**Computed shear modulus and volume per atom of crystals that contain oxygen**

Calculations with rigid-ion Morse in LAMMPS gave the shear modulus and volume per atom shown here. The table contains 9 crystals that contain oxygen. No calculation was needed for the mean atomic mass. The formula determines it.

```
crystal	structure	mean atomic mass (u)	shear modulus (GPa)	volume per atom (Å³)
Mg2Zn2SiSnO8	C2/m	32	66.63	10.707
TiO2	rutile	27	131.65	10.467
Ti2CoNiO6	R3	31	77.59	10.494
BaGe2O5	P-1	45	62.00	12.467
TiZn4SiO8	F-43m	33	84.66	9.976
Sr2TiSnO6	Fm-3m	44	93.04	12.735
ZrTiCo2O6	R3	35	63.14	11.275
Sr2Ca2Al6O13	Fmm2	27	23.55	15.338
Mg4Zn3O7	Imm2	29	105.79	9.322
```

The volume per atom and the shear modulus tend to move in opposite directions. Where the volume per atom is larger, the shear modulus is mostly lower. Sr2TiSnO6 and Mg2Zn2SiSnO8 form an exception. The volume per atom of Sr2TiSnO6 is 12.735 Å³, against 10.707 Å³ for Mg2Zn2SiSnO8. The shear modulus of Sr2TiSnO6 is 93.04 GPa, which is higher than the 66.63 GPa of Mg2Zn2SiSnO8.